Computed density, mean nearest-neighbour distance and maximum zone-centre phonon frequency without LO shift of crystals of space group Imm2

Here are 11 crystals of space group Imm2 with their density, mean nearest-neighbour distance and maximum zone-centre phonon frequency without LO shift, calculated with MACE-MPA-0 using MACE. The mean atomic mass in the table is not a calculated result. It follows directly from the formula.

```
crystal,density (g/cm³),mean nearest-neighbour distance (Å),"max. phonon at Γ, no LO shift (cm⁻¹)",mean atomic mass (u)
Hf3Si3N8,7.4,1.8119,868,52.27
BaSrHf2O6,7.8,2.2102,768,67.79
Mg2Cu2SiGeO8,4.7,1.8221,759,28.89
ScAlBi2O6,7.4,2.0631,638,58.59
Ta2CrCN2,12.4,2.0671,570,75.65
InB2P3,4.1,2.0943,486,38.23
NaAlCuS3,3.1,2.3199,409,34.95
CoNiIrSi6,6.3,2.3420,382,53.15
EuAlGa2Pt,8.5,2.6516,274,102.69
Co2NiCu2,8.9,2.4679,250,60.73
BaMnPbAs,6.7,2.9446,189,118.60
```

- The highest density belongs to Ta2CrCN2 (12.4 g/cm³), while NaAlCuS3 has the lowest (3.1 g/cm³).
- On the whole, the density rises with the mean atomic mass in this table.
- BaMnPbAs and Co2NiCu2 go the other way. The mean atomic mass is 118.60 u for BaMnPbAs and 60.73 u for Co2NiCu2, so higher for BaMnPbAs, but the density of BaMnPbAs is lower, 6.7 g/cm³ against 8.9 g/cm³.
- BaMnPbAs has the heavier atoms, yet it is less dense than Co2NiCu2. The reason is that its atoms take up more room, 29.20 Å³ per atom against 11.32 Å³, and density is mean atomic mass divided by volume per atom.

One caveat: calculations like these can't show that every crystal here can be made, and some exist only on paper.